For each of 8 crystals of space group I4/mcm, the table records the elastic constant C33, linear thermal expansion coefficient at 300 K, heat capacity at 300 K and maximum zone-centre phonon frequency without LO shift as calculated with PET-OMAD-S in UPET.

```json
[
  {"crystal": "CsInSe2", "C33 (GPa)": 71.6, "linear thermal expansion at 300 K (×10⁻⁶/K)": 27, "isobaric heat capacity at 300 K (J/(K·mol of atoms))": 25.0, "max. phonon at Γ, no LO shift (cm⁻¹)": 224.7},
  {"crystal": "Hf2Ge", "C33 (GPa)": 213.1, "linear thermal expansion at 300 K (×10⁻⁶/K)": 11, "isobaric heat capacity at 300 K (J/(K·mol of atoms))": 24.4, "max. phonon at Γ, no LO shift (cm⁻¹)": 226.9},
  {"crystal": "Ta2Co", "C33 (GPa)": 306.4, "linear thermal expansion at 300 K (×10⁻⁶/K)": 8, "isobaric heat capacity at 300 K (J/(K·mol of atoms))": 24.1, "max. phonon at Γ, no LO shift (cm⁻¹)": 288.8},
  {"crystal": "Al2Cu", "C33 (GPa)": 154.9, "linear thermal expansion at 300 K (×10⁻⁶/K)": 18, "isobaric heat capacity at 300 K (J/(K·mol of atoms))": 23.8, "max. phonon at Γ, no LO shift (cm⁻¹)": 318.1},
  {"crystal": "Ti2Fe", "C33 (GPa)": 232.2, "linear thermal expansion at 300 K (×10⁻⁶/K)": 10, "isobaric heat capacity at 300 K (J/(K·mol of atoms))": 23.6, "max. phonon at Γ, no LO shift (cm⁻¹)": 289.8},
  {"crystal": "KAuF4", "C33 (GPa)": 39.7, "linear thermal expansion at 300 K (×10⁻⁶/K)": 29, "isobaric heat capacity at 300 K (J/(K·mol of atoms))": 22.2, "max. phonon at Γ, no LO shift (cm⁻¹)": 577.1},
  {"crystal": "Ni2B", "C33 (GPa)": 386.4, "linear thermal expansion at 300 K (×10⁻⁶/K)": 10, "isobaric heat capacity at 300 K (J/(K·mol of atoms))": 21.0, "max. phonon at Γ, no LO shift (cm⁻¹)": 493.5},
  {"crystal": "Mn2B", "C33 (GPa)": 496.9, "linear thermal expansion at 300 K (×10⁻⁶/K)": 8, "isobaric heat capacity at 300 K (J/(K·mol of atoms))": 19.7, "max. phonon at Γ, no LO shift (cm⁻¹)": 620.2}
]
```

There is a general tendency for the heat capacity at 300 K to be lower in crystals with a higher maximum zone-centre phonon frequency without LO shift. The tendency does not hold for Al2Cu and Ti2Fe. With a maximum zone-centre phonon frequency without LO shift of 318.1 cm⁻¹, Al2Cu exceeds Ti2Fe (289.8 cm⁻¹), while its heat capacity at 300 K of 23.8 J/(K·mol of atoms) is higher than the 23.6 J/(K·mol of atoms) of Ti2Fe. In this table the highest maximum zone-centre phonon frequency without LO shift belongs to Mn2B (620.2 cm⁻¹) and the lowest to CsInSe2 (224.7 cm⁻¹).